The table lists the net spin moment per atom, density, formation energy and mean nearest-neighbour distance of 8 crystals that contain aluminium, calculated with PBEsol in VASP 6.6.1.

| crystal | net moment per atom (μB) | density (g/cm³) | formation energy (eV/atom) | mean nearest-neighbour distance (Å) |
|---|---|---|---|---|
| CrAlRu2 (Heusler) | 0.3 | 9.075 | -0.3115 | 2.556 |
| ZrAlFe4 (Pmma) | 1.0 | 7.354 | -0.2846 | 2.463 |
| MnAl2Pt4Ir (R-3m) | 0.5 | 15.456 | -0.4821 | 2.548 |
| CrAlCo2 (Heusler) | 0.8 | 7.302 | -0.2354 | 2.441 |
| Al2Ni5Pt (I4/mmm) | 0.2 | 9.697 | -0.5024 | 2.534 |
| La2AlNiO6 (P4/mmm) | 0.0 | 7.082 | -2.8570 | 2.035 |
| MnAl4 (Im-3m) | 0.0 | 3.120 | -0.0723 | 2.414 |
| LaAl2FeO6 (Fm-3m) | 0.5 | 5.640 | -2.4783 | 2.004 |

Ordered by density, the crystals fall roughly into the same order of mean nearest-neighbour distance. MnAl2Pt4Ir is an exception: its density is higher than that of CrAlRu2 (15.456 g/cm³ against 9.075 g/cm³), yet its mean nearest-neighbour distance is smaller (2.548 Å against 2.556 Å). Some of the crystals considered exist only on paper, and calculations of this kind cannot show whether all of them can be made.